The table below lists the band gap, electron affinity and ionisation energy of 11 films with (110) faces, calculated with r2SCAN+D4 in the unnamed code.

| crystal | crystal structure | film | band gap (eV) | electron affinity (eV) | ionisation energy (eV) |
|---|---|---|---|---|---|
| BP(110) | zinc blende | 8.0 Å | 0.780 | 5.09 | 5.875 |
| GaSb(110) | zinc blende | 6.6 Å | 0.208 | 4.56 | 4.770 |
| ZnCdO2(110) | P4/mmm | 4.5 Å | 0.423 | 4.29 | 4.716 |
| AgGaS2(110) | I-42d | 10.0 Å | 2.149 | 4.07 | 6.215 |
| CdTe(110) | zinc blende | 9.4 Å | 1.875 | 3.67 | 5.550 |
| BeTe(110) | zinc blende | 17.8 Å | 2.007 | 3.44 | 5.450 |
| ZnTe(110) | zinc blende | 8.7 Å | 2.359 | 3.07 | 5.429 |
| MgZnO2(110) | P4/mmm | 12.7 Å | 1.957 | 2.63 | 4.588 |
| MgO(110) | rock salt | 6.0 Å | 2.609 | 2.29 | 4.896 |
| Mg3ZnO4(110) | P4/mmm | 6.3 Å | 2.941 | 1.95 | 4.888 |
| Cs5I2Cl3(110) | – | 14 Å, I at the surface | 3.839 | 1.47 | 5.307 |

As a rule, though with exceptions, a crystal whose band gap is larger has a smaller electron affinity. Among the crystals that break the pattern are AgGaS2(110) and MgZnO2(110), where a larger band gap for AgGaS2(110) (2.149 eV against 1.957 eV) goes with a larger electron affinity (4.07 eV against 2.63 eV). No crystal here exceeds Cs5I2Cl3(110) in band gap, and none falls below GaSb(110), whose value of 0.208 eV compares with 3.839 eV for Cs5I2Cl3(110).